**Values of band gaps in crystals of space group I-42m**

For 11 crystals of space group I-42m, the table reports the band gaps as calculated with MS2 in VASP. The geometries rest on a prior relaxation with PBEsol, a different method from the one used for the values. The mean atomic mass listed here derives from the formula and needs no calculation.

| crystal | band gap (eV) | mean atomic mass (u) |
|---|---|---|
| CaMgTi2O6 | 2.73 | 26 |
| SrCaTi2O6 | 2.60 | 32 |
| Zr3TiO8 | 3.79 | 37 |
| CaTi2PbO6 | 2.11 | 44 |
| Al4SbAs3 | 1.51 | 57 |
| Hf3TiO8 | 3.74 | 59 |
| MnAg2SnS4 | 0.16 | 65 |
| Ga4SbAs3 | 0.58 | 78 |
| Mn4CoNiCu2Sb4 | 0.00 | 79 |
| La4FeRu3Si4 | 0.00 | 86 |
| In4SbAs3 | 0.00 | 101 |

In most pairs of crystals, the one with the larger band gap has the lower mean atomic mass. Zr3TiO8 runs against this trend. Its band gap is larger than that of CaMgTi2O6 (3.79 eV against 2.73 eV), yet its mean atomic mass is higher (37 u against 26 u). Likewise, Hf3TiO8 has a larger band gap than SrCaTi2O6 (3.74 eV against 2.60 eV) and still a higher mean atomic mass (59 u against 32 u). In the series Al4SbAs3 1.51 eV, Ga4SbAs3 0.58 eV, In4SbAs3 0.00 eV, one element moves down its group of the periodic table, and the band gap falls at each step.